### Values of density and volume per atom for crystals of space group Pmmn

Values of density and volume per atom are given for 9 crystals of space group Pmmn. They were obtained from PBE calculations run in the unnamed plane-wave code. The mean atomic mass is not a calculated result. It follows from the chemical formula.

| crystal | density (g/cm³) | mean atomic mass (u) | volume per atom (Å³) |
|---|---|---|---|
| SrLaPd4Ge4 | 7.8 | 94.3 | 20.1 |
| Ag3Sb | 9.3 | 111.3 | 19.9 |
| Zr2SiC | 5.7 | 55.6 | 16.3 |
| BaSrCuO3 | 5.7 | 56.1 | 16.2 |
| Hf2SiC | 10.4 | 99.3 | 15.8 |
| SrCu2O3 | 5.3 | 43.8 | 13.7 |
| Ti2SiC | 4.2 | 34.0 | 13.3 |
| HfNbO4 | 8.4 | 55.9 | 11.1 |
| HfTiO4 | 7.4 | 48.4 | 10.8 |

The density ranges from 4.2 g/cm³ for Ti2SiC to 10.4 g/cm³ for Hf2SiC. The table shows a broad positive relation between density and mean atomic mass: a higher density usually accompanies a higher mean atomic mass. A deviation: HfTiO4 has density 7.4 g/cm³ and mean atomic mass 48.4 u, while BaSrCuO3 has density 5.7 g/cm³ and mean atomic mass 56.1 u. Although the density of HfTiO4 is higher, its mean atomic mass is lower. Although its atoms are heavier, BaSrCuO3 is less dense than HfTiO4. The reason is the volume per atom, which is 16.2 Å³ for BaSrCuO3 and 10.8 Å³ for HfTiO4.